Calculated volume per atom, density, maximum zone-centre phonon frequency without LO shift and formation energy of crystals of space group P2/m

All volume per atom, density, maximum zone-centre phonon frequency without LO shift and formation energy values in the following table come from PBE+D3(BJ) calculations in VASP 6.6.1. The table covers 18 crystals of space group P2/m.

```
crystal    volume per atom (Å³)  density (g/cm³)  max. phonon at Γ, no LO shift (cm⁻¹)  formation energy (eV/atom)
MgZnH4O4                  8.014              3.3                                3719.9                      −1.489
TiPtS4                   18.167              5.7                                 341.5                      −0.848
ZrPtS4                   19.683              5.8                                 341.5                      −0.960
HfTiS4                   19.789              5.0                                 346.8                      −1.534
GeSeS                    20.841              4.9                                 343.7                      −0.238
Hf2PtSnS8                20.987              6.1                                 335.3                      −1.100
PtSnSe2S2                21.605              6.9                                 300.7                      −0.452
SiSnSe2S2                22.087              4.6                                 424.3                      −0.440
ZrSnS4                   22.301              4.2                                 329.6                      −1.027
GeSnSe2S2                22.652              5.1                                 323.6                      −0.328
HfSeS                    22.942              7.0                                 310.4                      −1.513
CaMgCl4                  24.766              2.3                                 322.4                      −2.242
Mg2Br3Cl                 25.414              3.5                                 321.6                      −1.795
CaCdCl4                  26.141              3.1                                 262.8                      −1.846
TaAlTe4                  27.077              7.3                                 280.3                      −0.257
CaCdBr4                  30.398              4.3                                 224.2                      −1.670
MnPbI2Cl2                31.510              5.2                                 199.2                      −1.002
MgZnI4                   32.434              5.1                                 247.8                      −1.061
```

The volume per atom ranges from 8.014 Å³ for MgZnH4O4 up to 32.434 Å³ for MgZnI4. In most cases, the crystals whose volume per atom is larger are those whose maximum zone-centre phonon frequency without LO shift is lower. Among the exceptions I count SiSnSe2S2 and TiPtS4. Here the crystal with the larger volume per atom, SiSnSe2S2 (22.087 Å³ against 18.167 Å³), has the higher maximum zone-centre phonon frequency without LO shift (424.3 cm⁻¹ against 341.5 cm⁻¹).